# Table of Fermi velocity and shear modulus for crystals of two elements

The table holds calculated Fermi velocity and shear modulus. It covers 8 crystals of two elements. The method is r2SCAN, and the program is the unnamed code.

```
crystal,mean Fermi velocity (×10⁵ m/s),shear modulus (GPa)
CaLi (CsCl type),6.15,8.52
LiCd3 (Cu3Au type),12.33,14.91
PdGe (NiAs type),8.84,27.89
SnSb (rock salt),14.47,31.17
ZrTa (Cmmm),4.33,32.57
TaC (P6_3/mmc),6.32,61.63
OsO3 (ReO3 type),7.41,127.72
MoN (WC type),6.47,178.53
```

Sorting by shear modulus gives no clear order in Fermi velocity. The shear modulus ranges from 8.52 GPa for CaLi to 178.53 GPa for MoN.